This section records the change in volume per atom, distance to the site's neighbours and substitution energy calculated for 8 point defects in crystals that contain oxygen. All values came from MACE-MPA-0 calculations carried out in MACE 0.3.16.

\begin{tabular}{lrrrrr}
\hline
crystal & crystal structure & defect & change in volume (\%) & mean distance to neighbours (Å) & substitution energy (eV) \\
\hline
Ga2InCuO4 & P-6m2 & Al-doped, cell of 32 atoms & -0.99 & 1.965 & -2.72 \\
La2O3 & P-3m1 & Gd-doped, cell of 30 atoms & -1.03 & 2.472 & 0.12 \\
YAlO3 & Imma & Hf-doped, cell of 40 atoms & -0.55 & 2.160 & 1.19 \\
Zr3HfO8 & I-42m & Nb-doped, cell of 48 atoms & -0.60 & 1.937 & 2.09 \\
GaInO3 & R-3 & Cd-doped, cell of 40 atoms & 2.32 & 2.274 & 3.02 \\
Si2N2O & Cmc2\_1 & S-doped, cell of 30 atoms & 2.91 & 2.155 & 3.44 \\
Zr3O & R-3c & P-doped, cell of 32 atoms & 1.82 & 2.489 & 3.94 \\
Ba4Zr3O10 & I4/mmm & P-doped, cell of 34 atoms & 2.99 & 2.596 & 5.34 \\
\hline
\end{tabular}

On the whole, where the substitution energy was higher, the change in volume per atom was larger too. Compared with Al-doped Ga2InCuO4, Gd-doped La2O3 had a higher substitution energy, 0.12 eV against -2.72 eV, and yet a smaller change in volume per atom, -1.03 % against -0.99 %, contrary to the tendency. The change in volume per atom ranged from -1.03 % for Gd-doped La2O3 to 2.99 % for P-doped Ba4Zr3O10. The defects considered here were neutral. Their energies were calculated for atoms exchanged with the pure elements.